## Worked example with crystals of three elements: band gap and effective electron mass

Below you will find 7 crystals of three elements. Their band gap and effective electron mass were calculated with LDA, and CP2K was the program used. These calculations start from structures that had already been relaxed with r2SCAN. The mean atomic mass in the table is not a calculated result. It follows directly from the chemical formula.

| crystal | structure | mean atomic mass (u) | band gap (eV) | electron mass (mₑ) |
|---|---|---|---|---|
| Mg2PCl | P-6m2 | 28.76 | 0.7 | 0.26 |
| Zn5SeS4 | Imm2 | 53.41 | 1.6 | 0.14 |
| Ga2CdO4 | spinel | 45.12 | 1.6 | 0.19 |
| Mg2ZnO3 | P-6m2 | 27.00 | 1.7 | 0.29 |
| K2SnCl6 | P4/mnc | 45.51 | 2.4 | 0.54 |
| K2ZrO3 | Pnma | 36.24 | 3.6 | 0.52 |
| CaCO3 | Pnma | 20.02 | 4.7 | 1.29 |

One trend stands out: when the effective electron mass is larger, the band gap is in most cases larger too. Not every pair follows it. Compare Mg2PCl and Zn5SeS4: the effective electron mass of Mg2PCl is 0.26 mₑ, that of Zn5SeS4 is 0.14 mₑ, but for the band gap we find 0.7 eV for Mg2PCl and 1.6 eV for Zn5SeS4, so the band gap of Mg2PCl is smaller. Of the crystals listed, 4 contain oxygen. Their mean band gap is 2.9 eV, while the others have a mean of 1.6 eV.